Calculated values of shear modulus, formation energy and Debye temperature for crystals that contain copper

Using UPET, we computed the shear modulus, formation energy and Debye temperature of 11 crystals that contain copper at the PET-OMat-S level. The results are listed in the table.

| crystal | structure | shear modulus (GPa) | formation energy (eV/atom) | elastic Debye temperature (K) |
|---|---|---|---|---|
| AlCo3Cu | P2/m | 69 | 0.0233 | 442.3 |
| AlCoCu2 | R3m | 51 | −0.0199 | 383.3 |
| Al2NiCu4Ag | Pm | 42 | −0.1694 | 333.9 |
| NiCu2Sn | Amm2 | 48 | −0.0614 | 315.7 |
| Cu7Ge | Fm-3m | 41 | 0.0029 | 314.4 |
| CoCu4Ag | Cm | 42 | 0.1916 | 308.2 |
| Ta7Cu6 | R-3m | 69 | 0.0222 | 301.1 |
| Cu3Ag | Pmmn | 29 | 0.0816 | 251.6 |
| NaLiCu2Se2 | P4mm | 16 | −0.6199 | 232.9 |
| MnCu3Se2S2 | Cmm2 | 15 | −0.3388 | 217.9 |
| Cu3Pb | Pmmn | 18 | 0.1625 | 175.0 |

For the majority of entries, a crystal whose Debye temperature is higher than that of another also has a higher shear modulus. Comparing Al2NiCu4Ag and Ta7Cu6 shows a deviation from this behaviour, since Al2NiCu4Ag combines a higher Debye temperature (333.9 K against 301.1 K) with a shear modulus that is lower (42 GPa against 69 GPa). The highest Debye temperature in the table belongs to AlCo3Cu (442.3 K) and the lowest Debye temperature to Cu3Pb (175.0 K).